## Lattice parameter c and density across crystals with the rutile structure

Each row is one of 13 crystals with the rutile structure, with its lattice parameter c and density as calculated with CHGNet 0.3.0 in the chgnet package.

```json
[
  {"crystal": "Hf2N", "c (Å)": 3.30, "density (g/cm³)": 13.20},
  {"crystal": "HfO2", "c (Å)": 3.22, "density (g/cm³)": 9.16},
  {"crystal": "PbO2", "c (Å)": 3.43, "density (g/cm³)": 8.96},
  {"crystal": "PdO2", "c (Å)": 3.22, "density (g/cm³)": 6.79},
  {"crystal": "SnO2", "c (Å)": 3.23, "density (g/cm³)": 6.62},
  {"crystal": "CeO2", "c (Å)": 3.64, "density (g/cm³)": 5.96},
  {"crystal": "Ti2N", "c (Å)": 3.05, "density (g/cm³)": 4.93},
  {"crystal": "TiSe2", "c (Å)": 3.65, "density (g/cm³)": 4.92},
  {"crystal": "SiO2", "c (Å)": 2.70, "density (g/cm³)": 4.14},
  {"crystal": "TiO2", "c (Å)": 2.97, "density (g/cm³)": 4.13},
  {"crystal": "FeF2", "c (Å)": 3.37, "density (g/cm³)": 4.05},
  {"crystal": "TiS2", "c (Å)": 3.44, "density (g/cm³)": 3.19},
  {"crystal": "MgF2", "c (Å)": 3.08, "density (g/cm³)": 3.05}
]
```

- If we look down the density column, Hf2N has the highest density, 13.20 g/cm³, while MgF2 has the lowest density, 3.05 g/cm³.
- Here the lattice parameter c doesn't say much about the density, and the two don't line up in any clear way.
- Swap one element for the next one down its group, keep the rest, and the density neither rises nor falls all the way: TiO2 4.13 g/cm³, TiS2 3.19 g/cm³, TiSe2 4.92 g/cm³.